# Calculated change in volume per atom and distance to the site's neighbours: point defects in crystals that contain indium

Here 10 point defects in crystals that contain indium are listed with change in volume per atom and distance to the site's neighbours. These values were calculated in VASP 6.6.1 with PBE.

```
crystal,crystal structure,defect,change in volume (%),mean distance to neighbours (Å)
AlIn2As2P,Cm,25% Fe,-0.53,2.405
GaInSb2,P3m1,12.5% Si,-4.04,2.528
GaInO3,P6_3/mmc,"P-doped, cell of 30 atoms",4.58,2.229
In4Sb3As,P-43m,6.25% Sn,0.77,2.851
GaIn3O6,R3,"Si-doped, cell of 40 atoms",-0.43,1.867
GaInSbAs,R3m,"Ti-doped, cell of 28 atoms",-1.00,2.594
GaIn5As6,Pm,16.7% Se,3.05,2.776
Al2GaInN4,I-4,"Zn-doped, cell of 32 atoms",1.03,2.042
GaInAs2,P-4m2,25% Ge,0.18,2.587
GaIn2As2P,P3m1,"Mg-doped, cell of 24 atoms",-1.29,2.566
```

The distance to the site's neighbours does not follow the change in volume per atom in any clear way here. At 4.58 %, P-doped GaInO3 has the largest change in volume per atom in the table. At the other end stands GaInSb2 with 12.5% Si, with −4.04 %.